The table lists 10 crystals that contain vanadium with their elastic constant C11, shear modulus and density, all calculated with r2SCAN in the unnamed code.

| crystal | C11 (GPa) | shear modulus (GPa) | density (g/cm³) |
|---|---|---|---|
| NbV3C4 (Pm-3m) | 660 | 222.39 | 6.354 |
| VRu3 (Cu3Au type) | 427 | 145.96 | 10.931 |
| V2MnCoSb2 (R3m) | 251 | 67.19 | 7.909 |
| V2FeW (Heusler) | 473 | 121.57 | 10.911 |
| VMoC (P3m1) | 512 | 152.44 | 7.572 |
| BiVO4 (P4/nbm) | 182 | 48.38 | 7.113 |
| TaVW2 (P4/mmm) | 341 | 68.27 | 15.862 |
| HfNb2VN4 (P-6m2) | 581 | 186.59 | 9.429 |
| V2WCN2 (P3m1) | 678 | 266.18 | 9.757 |
| K2TaVO6 (Fm-3m) | 378 | 125.43 | 5.738 |

The elastic constant C11 and the shear modulus tend to go together. A higher elastic constant C11 usually comes with a higher shear modulus. Compare V2FeW and VRu3: the elastic constant C11 is 473 GPa for V2FeW and 427 GPa for VRu3, while the shear modulus is 121.57 GPa and 145.96 GPa. So here the higher elastic constant C11 goes with the lower shear modulus.